### How crystals that contain lead compare in longitudinal speed of sound, elastic constant C33 and Debye temperature

Here we compare 14 crystals that contain lead by their longitudinal speed of sound, elastic constant C33 and Debye temperature. Every value comes from a MACE-MPA-0 calculation in MACE 0.3.16.

| crystal | longitudinal speed of sound (km/s) | C33 (GPa) | elastic Debye temperature (K) |
|---|---|---|---|
| HfNbPb2O6 (P4/mmm) | 5.107 | 286 | 341 |
| Ca2TiPbO6 (P4/mmm) | 6.661 | 265 | 496 |
| GePbB2O6 (R-3) | 5.746 | 127 | 451 |
| BaPbO2 (R-3m) | 2.805 | 127 | 134 |
| CaPt3PbO8 (R3m) | 4.117 | 111 | 254 |
| SnPb4Se5 (I4/mmm) | 3.110 | 100 | 181 |
| K2Si2Pb2O7 (P-3) | 3.790 | 73 | 268 |
| CuPbTe2 (P4/mmm) | 2.926 | 72 | 158 |
| Pb5SeS4 (R-3m) | 3.297 | 69 | 198 |
| Sn2Pb3Se4S (R3m) | 3.229 | 61 | 187 |
| Cs2SnPbCl6 (P4/mmm) | 3.181 | 48 | 171 |
| Ga4SiPb (R3m) | 2.749 | 47 | 119 |
| GeSnPb2 (P-4m2) | 2.359 | 38 | 107 |
| ThPbBr6 (P-31c) | 2.146 | 26 | 118 |

Where the elastic constant C33 is higher, the Debye temperature tends to be higher too. With an elastic constant C33 of 127 GPa, BaPbO2 outranks Pb5SeS4 at 69 GPa. Its Debye temperature, however, comes out lower: 134 K for BaPbO2 against 198 K for Pb5SeS4. Among the crystals, 6 contain oxygen. Their mean elastic constant C33 is 165 GPa, against 58 GPa for all the others.